The table that follows reports the Debye temperature, volume per atom and density of 6 crystals of two elements, each calculated with GAM in VASP.

| crystal | elastic Debye temperature (K) | volume per atom (Å³) | density (g/cm³) |
|---|---|---|---|
| SnO2 (I-42d) | 170 | 23.37 | 3.570 |
| HfIr (P4/mmm) | 265 | 17.47 | 17.622 |
| Sc2Se3 (C2/m) | 265 | 25.65 | 4.231 |
| GeO2 (I-42d) | 314 | 16.70 | 3.469 |
| ScP (rock salt) | 529 | 18.49 | 3.409 |
| TiP (rock salt) | 564 | 14.65 | 4.469 |

The highest Debye temperature in the table belongs to TiP (564 K), and the lowest belongs to SnO2 (170 K). The volume per atom and the Debye temperature largely run against each other, so a larger volume per atom mostly comes with a lower Debye temperature. Compare Sc2Se3 with SnO2. The volume per atom is larger for Sc2Se3 (25.65 Å³ against 23.37 Å³), but the Debye temperature of Sc2Se3 is higher (265 K against 170 K).